### Calculated density, density of states near the Fermi level and mean nearest-neighbour distance for crystals that contain hafnium

I calculated the density, density of states near the Fermi level and mean nearest-neighbour distance of 11 crystals that contain hafnium with SCAN+rVV10, using VASP, and collected the results in the following table. No calculation was needed for the mean atomic mass, as it was obtained from the formula of each crystal.

\begin{tabular}{lrrrr}
\hline
crystal & density (g/cm³) & DOS within 0.2 eV of the Fermi level (states/eV per atom) & mean atomic mass (u) & mean nearest-neighbour distance (Å) \\
\hline
HfSi2 (P6\_422) & 8.225 & 0.333 & 78.2 & 2.6552 \\
HfCuN2 (P3m1) & 9.760 & 0.857 & 67.5 & 2.0014 \\
HfTeSe (C2/m) & 7.585 & 0.073 & 128.4 & 2.7254 \\
HfTiN2 (R-3m) & 10.083 & 0.382 & 63.6 & 2.1791 \\
ZrHfN2 (R-3m) & 10.601 & 0.301 & 74.4 & 2.2473 \\
YHfN2 (R-3m) & 9.673 & 0.211 & 73.9 & 2.2931 \\
Zr2Hf2C3N (R-3m) & 9.856 & 0.137 & 73.7 & 2.2802 \\
Hf5NbC3 (P31m) & 12.083 & 0.749 & 113.5 & 2.2321 \\
HfIn3N4 (Pm-3m) & 9.549 & 0.258 & 72.4 & 2.3261 \\
HfBe2 (P6/mmm) & 8.477 & 0.511 & 65.5 & 2.3423 \\
LaHfN2 (R-3m) & 10.215 & 0.256 & 86.4 & 2.3369 \\
\hline
\end{tabular}

When the crystals were compared, those with a higher density mostly had a smaller mean nearest-neighbour distance. An exception to this was ZrHfN2: its density (10.601 g/cm³) was higher than that of HfCuN2 (9.760 g/cm³), but its mean nearest-neighbour distance (2.2473 Å) was larger than that of HfCuN2 (2.0014 Å). A second departure from the tendency appeared for LaHfN2 against YHfN2. The higher density belonged to LaHfN2 (10.215 g/cm³, compared with 9.673 g/cm³ for YHfN2), but the mean nearest-neighbour distance we calculated for LaHfN2 (2.3369 Å) is larger than that for YHfN2 (2.2931 Å). HfTeSe had the largest mean nearest-neighbour distance of all the crystals, 2.7254 Å, whereas the mean nearest-neighbour distance of HfCuN2 was the smallest, 2.0014 Å.